**Tabulated density of states near the Fermi level, Fermi velocity and density for crystals of space group F-43m**

Calculated values of the density of states near the Fermi level, Fermi velocity and density are given below for 7 crystals of space group F-43m. They were obtained with PBE+D3(BJ), using CP2K 2026.2. Unlike the other quantities, the mean atomic mass follows from the formula and is not a calculated result.

```
crystal  DOS within 0.2 eV of the Fermi level (states/eV per atom)  mean Fermi velocity (×10⁵ m/s)  density (g/cm³)  mean atomic mass (u)
Ag2HgSi                                                      0.467                             7.5           10.221                   111
Ag2HgSn                                                      0.400                            10.2           10.685                   134
Ag2HgGe                                                      0.421                             8.6           10.757                   122
Ag2HgBi                                                      0.582                             8.1           11.749                   156
AgAu2Sn                                                      0.266                             9.3           13.623                   155
InAgAu2                                                      0.270                            13.2           14.131                   154
AgAu2Bi                                                      0.393                            10.1           14.635                   178
```

At one end of the range lies AgAu2Bi, with a density of 14.635 g/cm³, and at the other end lies Ag2HgSi, with a density of 10.221 g/cm³. As a rule, though not without exceptions, the crystals with the higher densities are also those with the higher mean atomic masses.

Comparison of InAgAu2 with Ag2HgBi shows a departure from this pattern. The density of InAgAu2 is higher (14.131 g/cm³ compared with 11.749 g/cm³), whereas its mean atomic mass is lower (154 u compared with 156 u). Ag2HgBi is the less dense of the two even though its atoms are heavier. The reason is that they take up more room: the volume per atom is 22.09 Å³ for Ag2HgBi, against 18.11 Å³ for InAgAu2. When one element is exchanged for its heavier homologue down the group, as in Ag2HgSi 10.221 g/cm³, Ag2HgGe 10.757 g/cm³, Ag2HgSn 10.685 g/cm³, the density does not change in a single direction.